The table lists band gap and mean nearest-neighbour distance for 7 crystals of space group Fmm2 that contain oxygen, calculated with PBEsol in VASP 6.6.1. The mean atomic mass is not a calculated result. It follows from the chemical formula.

```
crystal        mean atomic mass (u)  band gap (eV)  mean nearest-neighbour distance (Å)
ZrSi3O8                        25.3           4.93                                 1.64
HfSi3O8                        32.6           4.92                                 1.64
Si3GeO8                        23.7           4.77                                 1.62
Y3GeN3O2                       45.9           2.27                                 2.05
Ca12BiSb3P2O3                  55.5           0.95                                 2.60
WMoO5                          51.4           0.00                                 1.87
Al4TeSeO2                      43.3           0.00                                 2.16
```

Crystals with a higher mean atomic mass tend to have a larger mean nearest-neighbour distance. The tendency does not hold in every case. Compare WMoO5 and Al4TeSeO2: the former has the higher mean atomic mass (51.4 u against 43.3 u), but its mean nearest-neighbour distance is smaller (1.87 Å against 2.16 Å). Of all entries, Ca12BiSb3P2O3 has the largest mean nearest-neighbour distance, 2.60 Å, and Si3GeO8 the smallest mean nearest-neighbour distance, 1.62 Å. Calculated with PBEsol, band gaps usually come out below the measured values.